The outward shift of the neighbours and density of states near the Fermi level shown here for 14 calcium vacancies come from PBEsol calculations run in VASP 6.6.1.

```
crystal   crystal structure                                                                  defect  mean outward shift of neighbours (Å)  DOS within 0.4 eV of the Fermi level (states/eV per atom)
CaTaO3     cubic perovskite                                            Ca vacancy, cell of 39 atoms                                  0.10                                                       0.21
CaRh2B2                Fddd                                            Ca vacancy, cell of 29 atoms                                  0.01                                                       0.22
CaHfAs2                R-3m  Ca vacancy, −0.5% biaxial strain in the (0001) plane, cell of 27 atoms                                 -0.05                                                       0.25
CaPd3O4               Pm-3n                                            Ca vacancy, cell of 31 atoms                                  0.11                                                       0.29
CaCuO2               P4/mmm                                            Ca vacancy, cell of 31 atoms                                  0.14                                                       0.33
CaSb2                  Cmcm                                            Ca vacancy, cell of 29 atoms                                 -0.09                                                       0.37
CaCu5                P6/mmm                                            Ca vacancy, cell of 35 atoms                                 -0.05                                                       0.38
CaPd2           cubic Laves                                            Ca vacancy, cell of 23 atoms                                 -0.06                                                       0.48
CaAg                   Cmcm                                            Ca vacancy, cell of 23 atoms                                  0.03                                                       0.52
CaAl2           cubic Laves                                            Ca vacancy, cell of 23 atoms                                 -0.02                                                       0.54
CaNi2P2              I4/mmm                                            Ca vacancy, cell of 24 atoms                                 -0.01                                                       0.55
CaIrO3                 Cmcm                                            Ca vacancy, cell of 29 atoms                                  0.08                                                       0.55
CaFe2As2             I4/mmm                                            Ca vacancy, cell of 24 atoms                                  0.00                                                       0.68
CaLi2           cubic Laves                                            Ca vacancy, cell of 23 atoms                                  0.01                                                       0.72
```

The highest density of states near the Fermi level in the table belongs to the Ca vacancy in CaLi2, at 0.72 states/eV per atom, and the lowest density of states near the Fermi level belongs to the Ca vacancy in CaTaO3, at 0.21 states/eV per atom. In this table, the outward shift of the neighbours and the density of states near the Fermi level don't seem to be related in any clear way.